This table covers 8 films that contain chlorine. For each, it gives the electron affinity, minimum direct gap and mean nearest-neighbour distance. We calculated them with PBE+D3(BJ) in SIESTA.

<table>
<tr><th>crystal</th><th>crystal structure</th><th>film</th><th>electron affinity (eV)</th><th>minimum direct gap (eV)</th><th>mean nearest-neighbour distance (Å)</th></tr>
<tr><td>Ag2BrCl(11-20)</td><td>R-3m</td><td>7.9 Å</td><td>4.501</td><td>1.29</td><td>2.70</td></tr>
<tr><td>CsGeBr2Cl(010)</td><td>Cm</td><td>16.0 Å</td><td>3.676</td><td>1.91</td><td>2.77</td></tr>
<tr><td>KNa2Cl3(110)</td><td>–</td><td>8 Å, Na at the surface</td><td>2.339</td><td>3.51</td><td>3.06</td></tr>
<tr><td>RbLaCl4(11-20)</td><td>R-3m</td><td>10.2 Å</td><td>2.736</td><td>3.85</td><td>2.88</td></tr>
<tr><td>K3BrCl2(001)</td><td>Immm</td><td>6.9 Å</td><td>0.777</td><td>4.21</td><td>3.17</td></tr>
<tr><td>KCl(110)</td><td>–</td><td>8 Å, K at the surface</td><td>0.738</td><td>4.54</td><td>3.25</td></tr>
<tr><td>Rb2KCl3(110)</td><td>–</td><td>8 Å, Rb at the surface</td><td>0.323</td><td>4.69</td><td>3.31</td></tr>
<tr><td>LiCl(001)</td><td>rock salt</td><td>5.1 Å</td><td>0.647</td><td>6.58</td><td>2.45</td></tr>
</table>

The minimum direct gap tends to fall as the electron affinity rises. When the electron affinity is larger, the minimum direct gap is mostly smaller. RbLaCl4(11-20) and KNa2Cl3(110) break the pattern. The electron affinity is 2.736 eV for RbLaCl4(11-20) and 2.339 eV for KNa2Cl3(110). The minimum direct gap is 3.85 eV for RbLaCl4(11-20) and 3.51 eV for KNa2Cl3(110), so that of RbLaCl4(11-20) is larger.